Maximum gap near the Fermi level and outward shift of the neighbours of point defects in crystals that contain oxygen

For 14 point defects in crystals that contain oxygen, the maximum gap near the Fermi level and outward shift of the neighbours were calculated with PBE in VASP 6.6.1 and collected in the table below.

```
crystal     crystal structure                                                                 defect  max. gap near the Fermi level (eV)  mean outward shift of neighbours (Å)
Nb2O5                    C2/c                             O vacancy (next to 3 Nb), cell of 27 atoms                                 2.2                                 0.047
Y2SiGeO7                   Cm                                            Y vacancy, cell of 32 atoms                                 4.0                                 0.393
CuScO2               P6_3/mmc                                    Cu-on-Sc antisite, cell of 32 atoms                                 2.0                                 0.000
LaYO3                      Cm                              O vacancy (site 1 of 9), cell of 29 atoms                                 2.8                                 0.119
Na2PtO2                  Immm  Na vacancy, −1.2% biaxial strain in the (001) plane, cell of 34 atoms                                 1.4                                 0.104
Li3Zn2SbO6               C2/m                             Li vacancy (site 1 of 2), cell of 35 atoms                                 2.5                                 0.083
Mg2Zn2CdO5                R3m                             Mg vacancy (site 1 of 2), cell of 29 atoms                                 0.7                                 0.279
Sc2AlBiO6                  R3                             Sc vacancy (site 1 of 2), cell of 39 atoms                                 1.8                                 0.183
LaScTa2O8                  Cm                              O vacancy (site 1 of 8), cell of 23 atoms                                 2.6                                −0.016
SiGeN2O                    Cm                                           Ge vacancy, cell of 29 atoms                                 2.6                                −0.003
Mg5Zn3O8                 C2/m                      Mg-on-Zn antisite (site 1 of 2), cell of 32 atoms                                 2.5                                −0.030
LaY2ScO6                   R3                       Sc-on-Y antisite (site 2 of 2), cell of 40 atoms                                 4.2                                −0.094
MgZnCdO3                 P3m1                                           Cd vacancy, cell of 23 atoms                                 1.3                                 0.102
LiAlO2                   R-3m                                    Al-on-Li antisite, cell of 64 atoms                                 4.8                                 0.107
```

The largest outward shift of the neighbours was calculated for the Y vacancy in Y2SiGeO7, at 0.393 Å, and the smallest outward shift of the neighbours for the Sc-on-Y antisite in LaY2ScO6, at −0.094 Å. The outward shift of the neighbours of a crystal here gave no useful indication of its maximum gap near the Fermi level.